### Lattice parameters a of crystals of space group I4/mcm that contain tellurium

This page collects calculated lattice parameters a for 6 crystals of space group I4/mcm that contain tellurium. The calculations were carried out in SIESTA at the LDA level. The mean atomic mass is derived from the formula of each crystal rather than calculated.

```
crystal,mean atomic mass (u),a (Å)
RbInTe2,114,8.601
KInTe2,102,8.394
InTlTe2,144,8.335
GaTlTe2,132,8.291
InTe,121,8.220
GaTe,99,7.918
```

When the lattice parameter a and the mean atomic mass are compared across the table, no consistent relation is found.